Below are the outward shift of the neighbours, defect formation energy, maximum shift of a host atom and gap between filled and empty levels of 14 oxygen vacancies in crystals that contain oxygen. The calculations used r2SCAN as implemented in the unnamed plane-wave code.

<table>
<tr><th>crystal</th><th>crystal structure</th><th>defect</th><th>mean outward shift of neighbours (Å)</th><th>defect formation energy (eV)</th><th>max. shift of a host atom (Å)</th><th>gap between filled and empty levels (eV)</th></tr>
<tr><td>LiHO</td><td>–</td><td>O vacancy, sheet, cell of 23 atoms</td><td>-1.02</td><td>4.232</td><td>1.023</td><td>4.028</td></tr>
<tr><td>LuScSi2O7</td><td>C2</td><td>O vacancy (site 3 of 4), cell of 32 atoms</td><td>-0.29</td><td>5.878</td><td>0.307</td><td>4.233</td></tr>
<tr><td>Ba3Nb2ZnO9</td><td>P-3m1</td><td>O vacancy (next to 1 Nb and 1 Zn), cell of 29 atoms</td><td>-0.27</td><td>5.864</td><td>0.622</td><td>1.101</td></tr>
<tr><td>NbPO5</td><td>P4/nmm</td><td>O vacancy (next to 1 P), cell of 27 atoms</td><td>-0.27</td><td>4.877</td><td>0.267</td><td>2.773</td></tr>
<tr><td>Al2Ga2SnO8</td><td>C2/m</td><td>O vacancy (site 3 of 4), cell of 38 atoms</td><td>-0.17</td><td>6.320</td><td>0.171</td><td>2.384</td></tr>
<tr><td>SiO2</td><td>C2</td><td>O vacancy (site 8 of 8), cell of 23 atoms</td><td>-0.15</td><td>5.959</td><td>0.267</td><td>5.441</td></tr>
<tr><td>YTaSi2O8</td><td>I-4m2</td><td>O vacancy (site 1 of 2), cell of 35 atoms</td><td>-0.15</td><td>6.107</td><td>0.156</td><td>2.050</td></tr>
<tr><td>ZrTi3O8</td><td>Pm</td><td>O vacancy (site 2 of 8), cell of 23 atoms</td><td>-0.12</td><td>6.322</td><td>0.461</td><td>0.523</td></tr>
<tr><td>AlGa2InO6</td><td>R3</td><td>O vacancy (site 1 of 2), cell of 39 atoms</td><td>-0.08</td><td>4.543</td><td>0.477</td><td>2.589</td></tr>
<tr><td>Al2Ga2GeO8</td><td>C2/m</td><td>O vacancy (next to 2 Al and 1 Ge), cell of 25 atoms</td><td>-0.01</td><td>5.783</td><td>0.232</td><td>2.320</td></tr>
<tr><td>MgSnO2</td><td>P2_1/m</td><td>O vacancy (next to 3 Mg and 1 Sn), cell of 31 atoms</td><td>0.00</td><td>5.591</td><td>0.615</td><td>0.792</td></tr>
<tr><td>Nb2CO</td><td>Imm2</td><td>O vacancy, cell of 35 atoms</td><td>0.01</td><td>5.816</td><td>0.022</td><td>0.000</td></tr>
<tr><td>Zn2SnO4</td><td>spinel</td><td>O vacancy, cell of 27 atoms</td><td>0.05</td><td>2.966</td><td>0.219</td><td>1.059</td></tr>
<tr><td>ZrTi2Pb3O9</td><td>Pmm2</td><td>O vacancy (site 2 of 6), cell of 29 atoms</td><td>0.09</td><td>5.417</td><td>0.218</td><td>0.609</td></tr>
</table>

The gap between filled and empty levels and the outward shift of the neighbours tend to move in opposite directions: a larger gap between filled and empty levels usually comes with a smaller outward shift of the neighbours. The O vacancy in AlGa2InO6 and the O vacancy in Ba3Nb2ZnO9 go against this tendency. The O vacancy in AlGa2InO6 has the larger gap between filled and empty levels (2.589 eV against 1.101 eV), yet its outward shift of the neighbours is larger: -0.08 Å against -0.27 Å. Defect energies are given for neutral defects, with atoms exchanged with the pure elements.